The band gaps of crystals that contain lanthanum

For 11 crystals that contain lanthanum, the band gaps were calculated with LDA (VWN), using FLEUR, and are collected in the table below. These calculations use structures that had already been relaxed with r2SCAN. The mean atomic mass is simply worked out from the formula, not obtained from the calculations.

| crystal | structure | mean atomic mass (u) | band gap (eV) |
|---|---|---|---|
| LaI3 | P6_3/m | 130 | 2.1 |
| LaGa3Pt | I4mm | 109 | 0.0 |
| LaGa3Pd2 | P6/mmm | 93 | 0.0 |
| La2AsN | P4/mmm | 92 | 0.0 |
| La2Y2Si3 | P-6m2 | 77 | 0.0 |
| LaN | P6_3/mmc | 76 | 0.3 |
| LaNi5 | P6/mmm | 72 | 0.0 |
| NaLaHfSnO6 | I-4 | 56 | 4.0 |
| La2ScAlO6 | Fm-3m | 45 | 3.2 |
| LaAlO3 | cubic perovskite | 43 | 3.4 |
| La2MgSiO6 | R-3 | 43 | 3.8 |

As a tendency, a higher mean atomic mass goes with a smaller band gap. A few crystals may depart from it. Not every pair follows the tendency. LaI3 has the higher mean atomic mass (130 u, compared with 77 u for La2Y2Si3), yet its band gap is larger (2.1 eV, compared with 0.0 eV). The tendency is broken once more by NaLaHfSnO6 and LaAlO3. For NaLaHfSnO6 we find a mean atomic mass of 56 u, and for LaAlO3 one of 43 u, so NaLaHfSnO6 has the higher mean atomic mass. Its band gap, however, is 4.0 eV and therefore larger than the 3.4 eV found for LaAlO3. A mean band gap of 3.6 eV is found for the 4 crystals that contain oxygen, against 0.3 eV for the remaining ones.